For 12 crystals of two elements, the c-axis Drude plasma energy, basal-plane product of resistivity and mean free path, density and formation energy were computed with PBEsol in VASP, and the results appear in the table.

\begin{tabular}{lrrrr}
\hline
crystal & c-axis Drude plasma energy (eV) & basal-plane product of resistivity and mean free path (×10⁻¹⁶ Ω m²) & density (g/cm³) & formation energy (eV/atom) \\
\hline
Ti2O (CdI2 type) & 4.66 & 22.4 & 5.194 & -1.932 \\
MoB2 (P6/mmm) & 9.03 & 5.6 & 7.534 & -0.340 \\
ReC2 (P6\_3/mmc) & 7.24 & 7.0 & 12.226 & 1.360 \\
TiNi (P4/nmm) & 3.34 & 8.0 & 6.739 & -0.319 \\
CuRh (P3m1) & 5.07 & 6.6 & 10.921 & 0.062 \\
In3Pt2 (P-3m1) & 4.10 & 15.7 & 12.305 & -0.489 \\
LiO (P4\_2/mmc) & 10.09 & 43.4 & 1.828 & -1.170 \\
AlRu5 (P-6m2) & 3.40 & 5.7 & 10.988 & -0.113 \\
HfF2 (I4/mmm) & 6.38 & 22.5 & 10.012 & -2.213 \\
TiN (rock salt) & 7.87 & 6.0 & 5.522 & -1.954 \\
TiAl3 (I4/mmm) & 3.96 & 14.2 & 3.434 & -0.410 \\
AgAu3 (P-3m1) & 7.63 & 8.1 & 17.181 & -0.026 \\
\hline
\end{tabular}

The formation energies did not follow the c-axis Drude plasma energies in any evident way. At one end of the range was LiO, with a c-axis Drude plasma energy of 10.09 eV. At the other was TiNi, with 3.34 eV.